### Refractive index at 589 nm, refractive index at 193 nm, band gap and extinction coefficient at 193 nm for crystals of three elements, as calculated

For 13 crystals of three elements, the table gives the refractive index at 589 nm, refractive index at 193 nm, band gap and extinction coefficient at 193 nm. These are calculated values, obtained with mBJ in VASP. The crystal structures used here had been relaxed beforehand with HSE06.

```json
[
  {"crystal": "SiGeO4", "structure": "I-4", "refractive index at 589 nm": 1.4, "refractive index at 193 nm": 1.494, "band gap (eV)": 7.79, "extinction coefficient at 193 nm": 0.0},
  {"crystal": "HfGeO3", "structure": "cubic perovskite", "refractive index at 589 nm": 2.7, "refractive index at 193 nm": 1.506, "band gap (eV)": 2.44, "extinction coefficient at 193 nm": 1.4},
  {"crystal": "ZrGeO3", "structure": "cubic perovskite", "refractive index at 589 nm": 2.8, "refractive index at 193 nm": 1.559, "band gap (eV)": 2.33, "extinction coefficient at 193 nm": 1.8},
  {"crystal": "MgSiO3", "structure": "R-3", "refractive index at 589 nm": 1.6, "refractive index at 193 nm": 1.724, "band gap (eV)": 8.20, "extinction coefficient at 193 nm": 0.0},
  {"crystal": "Mg5ZnO6", "structure": "P-6m2", "refractive index at 589 nm": 1.6, "refractive index at 193 nm": 1.733, "band gap (eV)": 4.63, "extinction coefficient at 193 nm": 0.1},
  {"crystal": "Mg5HgO6", "structure": "P-6m2", "refractive index at 589 nm": 1.6, "refractive index at 193 nm": 1.804, "band gap (eV)": 0.90, "extinction coefficient at 193 nm": 0.2},
  {"crystal": "TiGeO3", "structure": "cubic perovskite", "refractive index at 589 nm": 2.9, "refractive index at 193 nm": 1.831, "band gap (eV)": 2.65, "extinction coefficient at 193 nm": 2.3},
  {"crystal": "MgGeP2", "structure": "I-42d", "refractive index at 589 nm": 3.1, "refractive index at 193 nm": 1.870, "band gap (eV)": 2.27, "extinction coefficient at 193 nm": 2.3},
  {"crystal": "BeGeP2", "structure": "I-42d", "refractive index at 589 nm": 3.2, "refractive index at 193 nm": 1.948, "band gap (eV)": 1.66, "extinction coefficient at 193 nm": 2.9},
  {"crystal": "CaHF", "structure": "P4/nmm", "refractive index at 589 nm": 1.5, "refractive index at 193 nm": 1.977, "band gap (eV)": 5.72, "extinction coefficient at 193 nm": 0.1},
  {"crystal": "GeSiO3", "structure": "cubic perovskite", "refractive index at 589 nm": 2.4, "refractive index at 193 nm": 2.378, "band gap (eV)": 3.32, "extinction coefficient at 193 nm": 1.6},
  {"crystal": "PbTiO3", "structure": "P4mm", "refractive index at 589 nm": 2.3, "refractive index at 193 nm": 2.650, "band gap (eV)": 2.62, "extinction coefficient at 193 nm": 1.3},
  {"crystal": "Mg3ZnSe4", "structure": "P-43m", "refractive index at 589 nm": 2.2, "refractive index at 193 nm": 2.863, "band gap (eV)": 3.55, "extinction coefficient at 193 nm": 1.6}
]
```

Of all the crystals in the table, MgSiO3 has the largest band gap, 8.20 eV, and Mg5HgO6 the smallest, 0.90 eV. As a rule of thumb, a higher extinction coefficient at 193 nm goes with a smaller band gap in this table, with some exceptions. TiGeO3 and Mg5HgO6 go against this. Although TiGeO3 has the higher extinction coefficient at 193 nm of the two (2.3 and 0.2), its band gap of 2.65 eV is larger than the 0.90 eV of Mg5HgO6.